All 8 crystals of two elements in the table were run with PBE+D3 in SIESTA, and the columns give transverse speed of sound and elastic constant C13.

| crystal | transverse speed of sound (km/s) | C13 (GPa) |
|---|---|---|
| AlN (wurtzite) | 6.089 | 98.0 |
| ZnO (wurtzite) | 2.390 | 120.8 |
| CdS (wurtzite) | 1.761 | 43.7 |
| GaN (wurtzite) | 4.254 | 91.9 |
| InN (wurtzite) | 2.707 | 74.0 |
| CdTe (wurtzite) | 1.279 | 27.0 |
| GeO2 (P4_2/mnm) | 4.232 | 133.1 |
| CdSe (wurtzite) | 1.445 | 38.9 |

Of all entries, GeO2 shows the highest elastic constant C13, 133.1 GPa, and CdTe the lowest, 27.0 GPa. By and large, the elastic constant C13 is higher for crystals whose transverse speed of sound is higher. Not every crystal follows the trend. For AlN the transverse speed of sound is 6.089 km/s, higher than the 4.232 km/s of GeO2, and still its elastic constant C13 (98.0 GPa) is lower than that of GeO2 (133.1 GPa). Averaged over the 3 crystals that contain cadmium, the elastic constant C13 is 36.5 GPa, compared with 103.6 GPa for the rest.